Overview of volume per atom and density of states near the Fermi level for crystals of space group I4mm

Below are 14 crystals of space group I4mm with their volume per atom and density of states near the Fermi level, as calculated in the unnamed plane-wave code with r2SCAN. Keep in mind that the mean atomic mass is worked out from the formula alone.

| crystal | volume per atom (Å³) | mean atomic mass (u) | DOS within 0.2 eV of the Fermi level (states/eV per atom) |
|---|---|---|---|
| In4BiSb3 | 30.47 | 129.19 | 0.31 |
| Fe2CoPt2 | 13.33 | 112.16 | 0.49 |
| ZrHfCu | 18.93 | 111.09 | 0.50 |
| SrIrGe3 | 20.25 | 99.55 | 0.33 |
| CuRh2Mo2 | 13.98 | 92.25 | 0.73 |
| TaVSe5 | 36.80 | 89.54 | 0.64 |
| LaIrSi3 | 18.14 | 83.08 | 0.30 |
| AlIn2SbP2 | 23.24 | 73.39 | 0.33 |
| LaGaNi2Si | 17.01 | 70.82 | 0.86 |
| BaSrOsO4 | 14.48 | 68.45 | 0.42 |
| SrMg2ZnIn | 26.02 | 63.29 | 0.59 |
| LaAl3Cu | 19.60 | 56.68 | 0.27 |
| TaVS5 | 31.46 | 56.03 | 0.55 |
| MoSiC | 12.52 | 45.35 | 0.60 |

The density of states near the Fermi level ranges from 0.27 states/eV per atom for LaAl3Cu up to 0.86 states/eV per atom for LaGaNi2Si. There is no clear pattern linking the mean atomic mass to the density of states near the Fermi level in this table.